**Table of electron affinity, minimum direct gap and ionisation energy for films that contain arsenic**

This table contains 12 films that contain arsenic. Their electron affinity, minimum direct gap and ionisation energy were computed with HSEsol in VASP. Before the present calculations, all structures had been relaxed using PBE.

```
crystal         crystal structure    film  electron affinity (eV)  minimum direct gap (eV)  ionisation energy (eV)
Al3As2P(11-20)               P3m1   4.0 Å                   3.529                      2.9                   6.286
In2SbAs(11-20)               P3m1   9.1 Å                   3.964                      1.4                   5.338
GaInAs2(11-20)                R3m   6.3 Å                   4.465                      1.3                   5.402
Al2AsP(11-20)                P3m1  11.9 Å                   3.710                      2.3                   5.983
Al5AsP4(11-20)                R3m   7.9 Å                   4.163                      2.2                   6.156
ZnSnAs2(11-20)               P3m1   4.2 Å                   3.917                      2.1                   5.845
InAs(110)             zinc blende  13.1 Å                   4.270                      1.0                   5.304
Al5As4P(11-20)                R3m   8.0 Å                   4.098                      2.1                   5.935
Ga4InAs5(100)                Imm2   6.2 Å                   4.549                      1.1                   5.474
Al2SbAs(100)                P-4m2  19.1 Å                   4.132                      1.8                   5.384
AlAs(110)             zinc blende   8.1 Å                   4.083                      2.3                   5.882
Ga2SbAs(11-20)               P3m1   8.4 Å                   3.737                      1.7                   5.367
```

With 4.549 eV, the electron affinity of Ga4InAs5(100) is the largest in the table. That of Al3As2P(11-20), 3.529 eV, is the smallest. Crystals with a larger minimum direct gap tend to have a smaller electron affinity. An exception is formed by Al5AsP4(11-20) and In2SbAs(11-20): Al5AsP4(11-20) has the larger minimum direct gap (2.2 eV against 1.4 eV), yet its electron affinity is larger (4.163 eV against 3.964 eV). A further exception is formed by AlAs(110) and Ga2SbAs(11-20): AlAs(110) has the larger minimum direct gap of the two (2.3 eV against 1.7 eV), yet its electron affinity is larger than that of Ga2SbAs(11-20) (4.083 eV against 3.737 eV). Averaged over the 4 crystals that contain indium, the electron affinity is 4.312 eV, compared with 3.921 eV for the rest of the table.